Table of lattice parameter a and density for crystals of space group Pa-3 that contain selenium

Below you find the lattice parameter a and density for 6 crystals of space group Pa-3 that contain selenium. The numbers are calculated values. We used LDA in SIESTA. The mean atomic mass is not a calculated result. It follows from the formula. Measured volumes are usually a bit larger than those from LDA. So the densities here are likely slightly too high.

| crystal | mean atomic mass (u) | a (Å) | density (g/cm³) |
|---|---|---|---|
| TiSe2 | 69 | 6.23 | 5.6 |
| ZnSe2 | 74 | 6.25 | 6.1 |
| ZrSe2 | 83 | 6.53 | 5.9 |
| RuSe2 | 86 | 5.94 | 8.2 |
| HfSe2 | 112 | 6.47 | 8.3 |
| IrSe2 | 117 | 6.03 | 10.6 |

Crystals with a higher density tend to have a higher mean atomic mass as well. Compare ZnSe2 with ZrSe2. The density is 6.1 g/cm³ for ZnSe2 and 5.9 g/cm³ for ZrSe2. By the tendency, you would expect the opposite of what we find: the mean atomic mass of ZnSe2 is lower, 74 u against 83 u. Density is the mean atomic mass divided by the volume per atom. With mass in u and volume in Å³, multiply by 1.6605 to get g/cm³. A similar density does not mean a similar mean atomic mass. RuSe2 and HfSe2 show this: 8.2 g/cm³ and 8.3 g/cm³ for the density, but 86 u and 112 u for the mean atomic mass. Going down a group gives the series TiSe2 5.6 g/cm³, ZrSe2 5.9 g/cm³, HfSe2 8.3 g/cm³. The density rises from each member to the next. The density spans a range from 5.6 g/cm³ for TiSe2 to 10.6 g/cm³ for IrSe2.